# Computed ionisation energy, minimum direct gap, surface energy and electron affinity of films with (11-20) faces

The table below lists ionisation energy, minimum direct gap, surface energy and electron affinity for 19 films with (11-20) faces, all calculated with PBEsol in VASP.

| crystal | crystal structure | film | ionisation energy (eV) | minimum direct gap (eV) | surface energy (J/m²) | electron affinity (eV) |
|---|---|---|---|---|---|---|
| BaTlSiH(11-20) | P3m1 | 6.8 Å | 3.80 | 0.6 | 0.7 | 3.647 |
| InBAs2(11-20) | R3m | 5.7 Å | 4.28 | 0.6 | 0.2 | 3.862 |
| Y2ScInN4(11-20) | R3m | 5.0 Å | 3.58 | 0.6 | 2.4 | 2.969 |
| ZnIn4P4S(11-20) | R3m | 6.2 Å | 5.26 | 0.7 | 0.7 | 4.638 |
| ZnSiBiAs(11-20) | R3m | 4.2 Å | 4.94 | 0.7 | 0.5 | 4.215 |
| AlGaAsN(11-20) | R3m | 7.0 Å | 4.88 | 0.8 | 0.2 | 4.075 |
| Li4NCl(11-20) | R-3m | 3.6 Å | 2.79 | 0.9 | 0.4 | 1.899 |
| MgPbO3(11-20) | R3c | 5.4 Å | 6.80 | 0.9 | 1.2 | 5.938 |
| In5As3P2(11-20) | R3m | 8.5 Å | 5.04 | 1.0 | 0.6 | 4.029 |
| Al2InBP4(11-20) | P3m1 | 3.8 Å | 5.20 | 1.3 | 0.4 | 3.930 |
| Al3Ga2As3P2(11-20) | R3m | 7.9 Å | 5.35 | 1.4 | 0.8 | 4.299 |
| GaInP2(11-20) | P3m1 | 10.0 Å | 5.30 | 1.5 | 0.6 | 3.959 |
| AlBPN(11-20) | P3m1 | 9.5 Å | 5.04 | 1.6 | 1.4 | 3.526 |
| AlAs(11-20) | wurtzite | 16.0 Å | 5.35 | 1.6 | 0.7 | 3.907 |
| AlCdAsSe(11-20) | R3m | 8.2 Å | 5.63 | 1.7 | 0.5 | 3.956 |
| ZnCdSeS(11-20) | R3m | 8.1 Å | 5.87 | 1.8 | 0.4 | 4.111 |
| Zn2CdSeS2(11-20) | P3m1 | 7.9 Å | 5.88 | 1.9 | 0.3 | 3.977 |
| MgZn2CdS4(11-20) | P3m1 | 5.9 Å | 6.11 | 2.5 | 0.5 | 3.567 |
| LiAlS2(11-20) | P3m1 | 5.6 Å | 6.34 | 2.9 | 0.4 | 3.473 |

Averaged over the 5 crystals that contain sulfur, the minimum direct gap is 2.0 eV, compared with 1.1 eV for the rest. If you compare crystals two at a time, the one with the larger minimum direct gap mostly also has the higher ionisation energy. The tendency does not hold for AlBPN(11-20) and MgPbO3(11-20). The minimum direct gap is 1.6 eV for AlBPN(11-20) and 0.9 eV for MgPbO3(11-20), while the ionisation energy is 5.04 eV and 6.80 eV respectively, so the ionisation energy of AlBPN(11-20) is lower.